## Crystals that contain vanadium: volume per atom and density of states near the Fermi level

Listed are 10 crystals that contain vanadium with their volume per atom and density of states near the Fermi level, as calculated with r2SCAN+D3(BJ) in the unnamed plane-wave code.

```
crystal          volume per atom (Å³)  DOS within 0.2 eV of the Fermi level (states/eV per atom)
VSi2 (P6_422)                   12.26                                                      0.540
TiV2C2 (R-3m)                   10.41                                                      0.322
VS2 (P6_3/mmc)                  17.46                                                      0.165
VPtSe3S (P3m1)                  20.11                                                      0.447
VTe2 (P6_3/mmc)                 25.91                                                      0.155
HfV3N4 (I4/mmm)                  9.38                                                      0.814
VSi2 (P6_222)                   12.26                                                      0.543
TaVS5 (Pmm2)                    24.32                                                      0.210
VS2 (CdI2 type)                 16.85                                                      0.728
V2Se (P4/nmm)                   15.45                                                      0.775
```

Of the crystals listed, VTe2 has the largest volume per atom (25.91 Å³) and HfV3N4 the smallest volume per atom (9.38 Å³). In most cases, the density of states near the Fermi level decreases as the volume per atom increases. Against this tendency, VS2 (CdI2 type) has a larger volume per atom than TiV2C2 (16.85 Å³ against 10.41 Å³) and still a higher density of states near the Fermi level (0.728 states/eV per atom against 0.322 states/eV per atom). The 4 crystals that contain sulfur have a mean volume per atom of 19.69 Å³, the others one of 14.28 Å³.